For 10 point defects in crystals that contain hafnium, we calculated the density of states near the Fermi level and change in volume per atom with HSE06, running the unnamed code. Here is what came out.

```
crystal,crystal structure,defect,DOS within 0.4 eV of the Fermi level (states/eV per atom),change in volume (%)
Hf5Ge3,P6_3/mcm,10% Ti,0.37,-1.9
Hf3Si2,P4/mbm,8.33% Nb,0.47,-1.4
Hf4Co7Ge6,Im-3m,"Ta-doped, cell of 34 atoms",0.32,-0.7
Hf5Si3,P6_3/mcm,5% Zr,0.36,0.2
HfCo4Ge6,I-42m,"Sb-doped, cell of 33 atoms",0.37,1.6
HfSi2,Cmcm,"Sb-doped, cell of 30 atoms",0.26,2.0
HfNi2Si2,I4/mmm,"Ag-doped, cell of 25 atoms",0.33,2.5
HfN,rock salt,"As-doped, cell of 54 atoms",0.26,2.5
HfC,rock salt,"Br-doped, cell of 32 atoms",0.16,3.5
HfNb3Mo2N6,P3m1,16.7% O,0.31,3.9
```

On the whole, the density of states near the Fermi level goes down as the change in volume per atom goes up, although some crystals may not fit the trend. A case that breaks the pattern is Sb-doped HfCo4Ge6 next to Ta-doped Hf4Co7Ge6. Its change in volume per atom is larger, 1.6 % compared with -0.7 %, and still its density of states near the Fermi level is higher, 0.37 states/eV per atom compared with 0.32 states/eV per atom. If we take only the 3 crystals that contain germanium, their mean change in volume per atom is -0.3 %, while the rest of the table averages 1.9 %. The change in volume per atom ranges from -1.9 % for Hf5Ge3 with 10% Ti up to 3.9 % for HfNb3Mo2N6 with 16.7% O.